Static permittivity, maximum zone-centre phonon frequency without LO shift, electronic permittivity and lattice parameter a of crystals of the CdI2 type

Below are the static permittivity, maximum zone-centre phonon frequency without LO shift, electronic permittivity and lattice parameter a of 9 crystals of the CdI2 type. We calculated them with PBE+D3(BJ), using VASP 6.6.1.

```
crystal  static relative permittivity  max. phonon at Γ, no LO shift (cm⁻¹)  electronic relative permittivity  a (Å)
BaI2                                6                                 97.96                               3.5  5.106
BaCl2                               6                                153.36                               2.8  4.781
CdCl2                               7                                224.60                               3.5  3.856
MgI2                                7                                266.52                               4.4  4.122
SnS2                               15                                334.72                               8.1  3.667
MgCl2                               5                                348.88                               2.9  3.616
MgF2                                4                                403.08                               1.9  3.088
SnO2                                9                                486.80                               4.1  3.222
BeCl2                              36                                529.49                               3.6  3.231
```

Here maximum zone-centre phonon frequency without LO shift and lattice parameter a mostly move in opposite directions. A higher maximum zone-centre phonon frequency without LO shift usually comes with a smaller lattice parameter a. Compare BeCl2 and MgF2. BeCl2 has the higher maximum zone-centre phonon frequency without LO shift, 529.49 cm⁻¹ against 403.08 cm⁻¹. But its lattice parameter a, 3.231 Å, is larger than the 3.088 Å of MgF2. The largest lattice parameter a belongs to BaI2, with 5.106 Å. The smallest lattice parameter a belongs to MgF2, with 3.088 Å.